Calculated values of mean nearest-neighbour distance and minimum optical phonon frequency for crystals of space group P-6m2

This brief records the mean nearest-neighbour distance and minimum optical phonon frequency calculated for 8 crystals of space group P-6m2. All values came from PBE+D3(BJ) calculations run in Quantum ESPRESSO.

```
crystal  mean nearest-neighbour distance (Å)  min. optical phonon at Γ (cm⁻¹)
In2SeS                                  2.60                               21
GaInS2                                  2.44                               22
InBSbN                                  2.11                             -155
InBAsN                                  2.01                             -112
ZnSiN2                                  1.83                             -222
AlBPN                                   1.83                               50
GeSiC2                                  1.82                               48
AlBN2                                   1.66                              -43
```

No clear relation between the minimum optical phonon frequency and the mean nearest-neighbour distance appeared in this table. The minimum optical phonon frequency was highest for AlBPN, with 50 cm⁻¹, and lowest for ZnSiN2, with -222 cm⁻¹. The 5 crystals that contain nitrogen had a mean minimum optical phonon frequency of -96 cm⁻¹. The others had a mean of 30 cm⁻¹.

Negative entries in the phonon table stood for imaginary frequencies, which indicated that the structure was not stable in this form. The calculations gave no information on whether each crystal can actually be made. Some of them exist only on paper.